The table below gives the density and minimum optical phonon frequency of 8 crystals that contain indium, which I calculated with r2SCAN+D3(BJ)-ATM in the unnamed plane-wave code.

| crystal | structure | density (g/cm³) | min. optical phonon at Γ (cm⁻¹) |
|---|---|---|---|
| GaInS2 | P-6m2 | 4.28 | 20.3 |
| Al2InAsP2 | P3m1 | 3.72 | 58.5 |
| GaInS2 | R3m | 4.31 | 59.4 |
| Ga5InP6 | Cm | 4.29 | 60.3 |
| Al2InP2N | P3m1 | 3.68 | 65.4 |
| Sc3InN4 | Pmm2 | 4.66 | 82.4 |
| YScInN3 | Imm2 | 6.27 | 125.1 |
| Al2GaInN4 | I-4 | 5.22 | 182.6 |

As a rule, a higher minimum optical phonon frequency goes with a higher density in this table, with some exceptions. Al2InP2N and GaInS2 (P-6m2) go against this: Al2InP2N has the higher minimum optical phonon frequency of the two (65.4 cm⁻¹ against 20.3 cm⁻¹), yet its density is lower (3.68 g/cm³ against 4.28 g/cm³). The density is highest for YScInN3 and lowest for Al2InP2N.